Below, the band gap, effective electron mass and effective hole mass of 6 crystals of space group P-3m1 that contain oxygen are shown. These values were obtained from AM05 calculations in SIESTA. The crystal structures were relaxed beforehand with PBEsol. This is a different method. The mean atomic mass is not a result of the calculations. It follows from the formula. Band gaps calculated with AM05 are usually smaller than measured ones.

```
crystal     band gap (eV)  electron mass (mₑ)  hole mass (mₑ)  mean atomic mass (u)
Ba3ZrTi2O9            2.1               0.569             1.1                 49.53
Sr3ZrTi2O9            2.2               0.558             1.2                 39.59
Ca3ZrTi2O9            2.2               0.586             1.3                 30.08
LaAlO3                2.1               0.439             1.4                 42.78
LaScO3                3.0               1.690             3.6                 46.37
LaYO3                 3.9               1.045             8.2                 55.16
```

The effective electron mass and the band gap tend to rise together. A larger effective electron mass is mostly found with a larger band gap. One exception is Ba3ZrTi2O9 compared with Sr3ZrTi2O9: Ba3ZrTi2O9 has the larger effective electron mass of the two (0.569 mₑ against 0.558 mₑ), yet its band gap is smaller (2.1 eV against 2.2 eV). Consider Ca3ZrTi2O9 0.586 mₑ, Sr3ZrTi2O9 0.558 mₑ, Ba3ZrTi2O9 0.569 mₑ. One element is replaced by the next one down its group. The effective electron mass does not change in one direction. The effective electron mass ranges from 0.439 mₑ for LaAlO3 to 1.690 mₑ for LaScO3.